Calculated formation energy, mean nearest-neighbour distance and density of crystals of space group P4/mmm

The following table summarises calculated formation energy, mean nearest-neighbour distance and density for 8 crystals of space group P4/mmm, obtained with r2SCAN in VASP 6.6.1. Unlike the other columns, the mean atomic mass does not come from the calculations. It is fixed by the formula of each crystal.

| crystal | mean atomic mass (u) | formation energy (eV/atom) | mean nearest-neighbour distance (Å) | density (g/cm³) |
|---|---|---|---|---|
| Sr3Hf2TiO9 | 54.11 | −3.6316 | 2.1631 | 6.78 |
| Ge2SnS3 | 60.02 | −0.1984 | 2.6898 | 4.66 |
| Al2SbAs | 62.66 | −0.0364 | 2.7519 | 4.95 |
| Ce3HfO8 | 60.57 | −3.7468 | 2.2947 | 7.95 |
| La2AlBiO6 | 60.98 | −2.5975 | 2.1217 | 7.18 |
| Ta2Nb2CN3 | 75.22 | −0.9972 | 2.2106 | 11.54 |
| ZnAl6Hg | 53.48 | 0.1250 | 2.8124 | 5.33 |
| Ti3Nb2MoN6 | 42.45 | −1.3946 | 2.1215 | 7.00 |

At 2.8124 Å, the mean nearest-neighbour distance of ZnAl6Hg is largest among these crystals, and at 2.1215 Å, that of Ti3Nb2MoN6 is smallest. On the whole, the formation energy follows the mean nearest-neighbour distance, with crystals of larger mean nearest-neighbour distance mostly showing a higher formation energy. Comparing Ce3HfO8 with Ti3Nb2MoN6 shows a departure from the tendency: Ce3HfO8 has the larger mean nearest-neighbour distance (2.2947 Å versus 2.1215 Å) but the lower formation energy (−3.7468 eV/atom versus −1.3946 eV/atom).